This table holds calculated lattice parameter a and band gap for 7 crystals of space group P-3m1. I ran the calculations in VASP 6.6.1 at the PBE+D3 level.

| crystal | a (Å) | band gap (eV) |
|---|---|---|
| LaIn2BiO6 | 3.79 | 1.5 |
| Mg3As2 | 4.24 | 0.9 |
| GaInCu2O4 | 3.16 | 0.4 |
| GaIn2N3 | 3.21 | 0.3 |
| Bi2Te | 4.44 | 0.0 |
| Li2Mg3Au | 4.64 | 0.0 |
| Mg3Bi2 | 4.65 | 0.0 |

Of the crystals listed, Mg3Bi2 has the largest lattice parameter a (4.65 Å) and GaInCu2O4 the smallest lattice parameter a (3.16 Å). I find that a larger band gap usually goes with a smaller lattice parameter a here. The tendency does not hold for LaIn2BiO6 and GaInCu2O4. The band gap of LaIn2BiO6 is larger (1.5 eV against 0.4 eV), but its lattice parameter a (3.79 Å) is larger than that of GaInCu2O4 (3.16 Å).